This table gives Fermi velocity, shear modulus and transverse speed of sound for 12 crystals of space group P-6m2. The values are not measured. They were calculated with PBE, using VASP.

```
crystal,mean Fermi velocity (×10⁵ m/s),shear modulus (GPa),transverse speed of sound (km/s)
WMoSb2,5.0,72.87,2.6
NaLiHg,7.0,7.90,1.2
AgSn3,9.6,8.83,1.1
Ni2SbAs,5.7,40.54,2.2
MgPb3,10.7,7.98,0.9
ZrWC2,4.9,149.46,3.7
Ta2SeC,2.9,140.41,3.3
NaAuHg,9.7,9.48,1.0
TiWSi2,4.4,81.64,3.2
InAg3,11.3,19.53,1.4
RhRu3,5.2,166.95,3.7
CuRu3,5.0,124.46,3.3
```

The table shows a tendency for the shear modulus to increase with the transverse speed of sound. Some crystals do not fit this tendency. NaLiHg and NaAuHg do not follow this tendency. NaLiHg has the higher transverse speed of sound (1.2 km/s against 1.0 km/s), but its shear modulus is lower (7.90 GPa against 9.48 GPa). The highest shear modulus in the table belongs to RhRu3 (166.95 GPa), and the lowest to NaLiHg (7.90 GPa).